Calculated entropy at 298 K, elastic constant C33, elastic constant C11 and transverse speed of sound across elemental crystals

The entropy at 298 K, elastic constant C33, elastic constant C11 and transverse speed of sound of 13 elemental crystals fill the table below. None of these numbers is measured. Quantum ESPRESSO computes them all with PBEsol.

```
crystal  structure  entropy at 298 K (J/(K·mol of atoms))  C33 (GPa)  C11 (GPa)  transverse speed of sound (km/s)
Os             hcp                                  31.75      886.9        797                              3.53
Sr             hcp                                  54.61       26.4         21                              1.55
Zr          P6/mmm                                  38.88      205.7        175                              2.58
Re             hcp                                  36.26      712.1        655                              2.97
Ti          P6/mmm                                  30.13      259.5        206                              3.65
Zr             hcp                                  40.95      172.8        145                              2.16
Ag        P6_3/mmc                                  41.37      190.7        181                              1.82
Au        P6_3/mmc                                  47.88      226.8        227                              1.19
Ti             hcp                                  31.73      200.2        180                              3.08
In          I4/mmm                                  57.51       50.5         50                              0.77
Se          P3_121                                  40.73      103.9         37                              1.89
La        P6_3/mmc                                  57.99       63.0         56                              1.67
Si        P6_3/mmc                                  19.84      211.5        186                              5.10
```

La has the highest entropy at 298 K in the table, 57.99 J/(K·mol of atoms), while Si has the lowest, 19.84 J/(K·mol of atoms). Where the entropy at 298 K is higher, the transverse speed of sound tends to be lower. With an entropy at 298 K of 57.99 J/(K·mol of atoms), La outranks Au at 47.88 J/(K·mol of atoms). Its transverse speed of sound, however, comes out higher: 1.67 km/s for La against 1.19 km/s for Au.